The table below gives the maximum zone-centre phonon frequency without LO shift, density and mean nearest-neighbour distance of 9 crystals that contain magnesium, all calculated with SevenNet-l3i5 in SevenNet.

| crystal | max. phonon at Γ, no LO shift (cm⁻¹) | density (g/cm³) | mean nearest-neighbour distance (Å) |
|---|---|---|---|
| Mg6FeNiO8 (Fm-3m) | 500.7 | 4.15 | 2.12 |
| Mg7Te2Se2S3 (Imm2) | 341.7 | 2.98 | 2.55 |
| Mg2Cd2TeSe3 (Pmm2) | 266.3 | 4.41 | 2.65 |
| Mg3Cd3SeS5 (P3m1) | 349.6 | 3.55 | 2.52 |
| MgZnHgSe3 (P3m1) | 211.9 | 6.74 | 2.75 |
| MgGeN2 (P3m1) | 778.2 | 4.21 | 1.89 |
| Mg2CoGeO4 (R3m) | 609.9 | 4.85 | 2.13 |
| Mg3Ni8Pd (P-4m2) | 345.8 | 6.91 | 2.51 |
| MgTiInC (P-6m2) | 494.7 | 4.97 | 2.41 |

The maximum zone-centre phonon frequency without LO shift is highest for MgGeN2, at 778.2 cm⁻¹, and lowest for MgZnHgSe3, at 211.9 cm⁻¹. There is a general tendency for the maximum zone-centre phonon frequency without LO shift to be lower where the mean nearest-neighbour distance is larger. Mg3Cd3SeS5 has a larger mean nearest-neighbour distance than Mg3Ni8Pd (2.52 Å against 2.51 Å), but its maximum zone-centre phonon frequency without LO shift, 349.6 cm⁻¹, is higher than that of Mg3Ni8Pd, 345.8 cm⁻¹. The 4 crystals that contain selenium have a mean maximum zone-centre phonon frequency without LO shift of 292.4 cm⁻¹, compared with 545.9 cm⁻¹ for the rest.